### Net spin moment per atom, volume per atom and formation energy of crystals of space group P2/m that contain cobalt

For 8 crystals of space group P2/m that contain cobalt, the table gives net spin moment per atom, volume per atom and formation energy. The values come from PBE calculations that I run in VASP. The mean atomic mass is not a calculated result. It follows from the formula alone.

| crystal | mean atomic mass (u) | net moment per atom (μB) | volume per atom (Å³) | formation energy (eV/atom) |
|---|---|---|---|---|
| AlCo | 42.96 | 0.18 | 11.99 | -0.42 |
| Fe2CoPd | 69.26 | 1.87 | 12.69 | 0.07 |
| V11CoB8 | 35.29 | 0.10 | 9.79 | -0.70 |
| MnFeCo2 | 57.16 | 2.16 | 11.54 | 0.06 |
| CoNiPt | 104.24 | 0.94 | 12.67 | -0.06 |
| Mg2In7Co11 | 75.03 | 0.66 | 15.75 | 0.13 |
| ZnGa11Co4 | 66.75 | 0.00 | 15.86 | -0.26 |
| Sc4Fe3CoRh4 | 68.16 | 0.65 | 15.42 | -0.54 |

- On the whole, the formation energy rises with the net spin moment per atom: where the net spin moment per atom is larger, the formation energy tends to be higher too.
- Against this tendency, MnFeCo2 has a larger net spin moment per atom than Mg2In7Co11 (2.16 μB against 0.66 μB) and yet a lower formation energy (0.06 eV/atom against 0.13 eV/atom).
- One more counterexample involves ZnGa11Co4 and Sc4Fe3CoRh4. For ZnGa11Co4 the net spin moment per atom is 0.00 μB, and for Sc4Fe3CoRh4 it is 0.65 μB, so Sc4Fe3CoRh4 has the larger net spin moment per atom, but the formation energy of Sc4Fe3CoRh4 (-0.54 eV/atom) is lower than that of ZnGa11Co4 (-0.26 eV/atom).
- Mg2In7Co11 and Sc4Fe3CoRh4 have nearly the same net spin moment per atom, 0.66 μB and 0.65 μB, but their formation energy differs clearly: 0.13 eV/atom against -0.54 eV/atom.